**Results for crystals of space group P-3m1: Debye temperature, elastic constant C33, mean nearest-neighbour distance and minimum optical phonon frequency**

The table below lists the Debye temperature, elastic constant C33, mean nearest-neighbour distance and minimum optical phonon frequency of 8 crystals of space group P-3m1, calculated with PET-MAD-S 1.6 in UPET 0.3.1.

| crystal | elastic Debye temperature (K) | C33 (GPa) | mean nearest-neighbour distance (Å) | min. optical phonon at Γ (cm⁻¹) |
|---|---|---|---|---|
| HfTa2N3 | 391 | 357.73 | 2.208 | 91.82 |
| ScInN2 | 636 | 391.24 | 2.271 | 79.05 |
| As3Se2S | 238 | 77.79 | 2.722 | 67.84 |
| Mg6Te5Se | 295 | 92.73 | 2.927 | 39.27 |
| ZnSn2Te3 | 168 | 70.77 | 3.040 | −52.18 |
| Ge2PbTe3 | 218 | 67.87 | 3.050 | −69.97 |
| Ge2PbS3 | 300 | 95.29 | 2.774 | −106.53 |
| Ge3SeS2 | 329 | 86.71 | 2.735 | −133.30 |

As a rule, though not without exceptions, a larger mean nearest-neighbour distance goes together with a lower Debye temperature in this table. An exception is Ge2PbS3: its mean nearest-neighbour distance (2.774 Å) is larger than that of As3Se2S (2.722 Å), yet its Debye temperature (300 K) is higher than that of As3Se2S (238 K). Any negative entry among the phonon frequencies represents an imaginary mode. Its presence means that this form of the structure is not stable.